Electronic permittivity, band gap and static permittivity for a set of crystals that contain phosphorus

All values in the table below are results of calculations with PBE in the unnamed code. They give the electronic permittivity, band gap and static permittivity of 6 crystals that contain phosphorus.

```json
[
  {"crystal": "B6P", "structure": "R-3m", "electronic relative permittivity": 7.526, "band gap (eV)": 2.48, "static relative permittivity": 8},
  {"crystal": "Ga3PN2", "structure": "Cmc2_1", "electronic relative permittivity": 8.156, "band gap (eV)": 1.61, "static relative permittivity": 13},
  {"crystal": "Al5AsP4", "structure": "R3m", "electronic relative permittivity": 8.372, "band gap (eV)": 1.34, "static relative permittivity": 11},
  {"crystal": "SiPN3", "structure": "Amm2", "electronic relative permittivity": 4.354, "band gap (eV)": 1.30, "static relative permittivity": 9},
  {"crystal": "AlBP2", "structure": "Cm", "electronic relative permittivity": 9.773, "band gap (eV)": 1.23, "static relative permittivity": 11},
  {"crystal": "BP", "structure": "R-3m", "electronic relative permittivity": 9.821, "band gap (eV)": 0.77, "static relative permittivity": 10}
]
```

- Crystals with a larger band gap tend to have a lower electronic permittivity.
- An exception is Ga3PN2 compared with SiPN3. Although Ga3PN2 has the larger band gap, 1.61 eV against 1.30 eV, its electronic permittivity of 8.156 is higher than the 4.354 of SiPN3.
- With respect to the band gap, the extremes are B6P at 2.48 eV and BP at 0.77 eV.